# Calculated density, maximum zone-centre phonon frequency without LO shift and minimum optical phonon frequency for crystals that contain zinc

Calculated data: density, maximum zone-centre phonon frequency without LO shift and minimum optical phonon frequency of 10 crystals that contain zinc. Method: PET-OMAD-S. Program: UPET. Unlike the other columns, the mean atomic mass is derived from the formula.

| crystal | structure | density (g/cm³) | max. phonon at Γ, no LO shift (cm⁻¹) | min. optical phonon at Γ (cm⁻¹) | mean atomic mass (u) |
|---|---|---|---|---|---|
| Mg3ZnGe2O8 | R-3m | 4.81 | 741.0 | 135.5 | 29 |
| ZnAl | R-3m | 5.01 | 281.7 | 132.1 | 46 |
| MgZnW2O8 | P2 | 7.39 | 887.2 | 91.7 | 49 |
| ZnCu2GeS4 | I-42m | 4.49 | 362.6 | 80.2 | 49 |
| MgZn2Cu | P4/mmm | 6.29 | 243.4 | 130.1 | 55 |
| Mg2Zn2CdSe5 | I-4m2 | 4.57 | 324.3 | 40.1 | 69 |
| ZnPbS2 | I4/mcm | 6.90 | 313.6 | −49.6 | 84 |
| ZnPb2SeS2 | I-4m2 | 5.91 | 276.2 | −38.1 | 104 |
| Zn2Pb2TeSe3 | Pm | 6.75 | 209.3 | 30.5 | 114 |
| Zn2Pb2Te3S | Pm | 6.85 | 258.6 | 27.2 | 120 |

The maximum zone-centre phonon frequency without LO shift of MgZnW2O8 is 887.2 cm⁻¹, the highest here. The maximum zone-centre phonon frequency without LO shift of Zn2Pb2TeSe3 is 209.3 cm⁻¹, the lowest here. The mean atomic mass mostly runs against the maximum zone-centre phonon frequency without LO shift. A higher maximum zone-centre phonon frequency without LO shift tends to mean a lower mean atomic mass. An example that breaks the trend is Mg2Zn2CdSe5, whose maximum zone-centre phonon frequency without LO shift of 324.3 cm⁻¹ is higher than the 281.7 cm⁻¹ of ZnAl, but whose mean atomic mass of 69 u is higher than the 46 u of ZnAl. Crystals that contain magnesium number 4. On average their maximum zone-centre phonon frequency without LO shift is 549.0 cm⁻¹. For the remaining crystals it is 283.7 cm⁻¹. The maximum zone-centre phonon frequency without LO shift is almost equal for ZnAl (281.7 cm⁻¹) and ZnPb2SeS2 (276.2 cm⁻¹). The mean atomic mass is not: 46 u against 104 u. In this table, an imaginary frequency is given with a minus sign. A structure with one is not stable as it stands.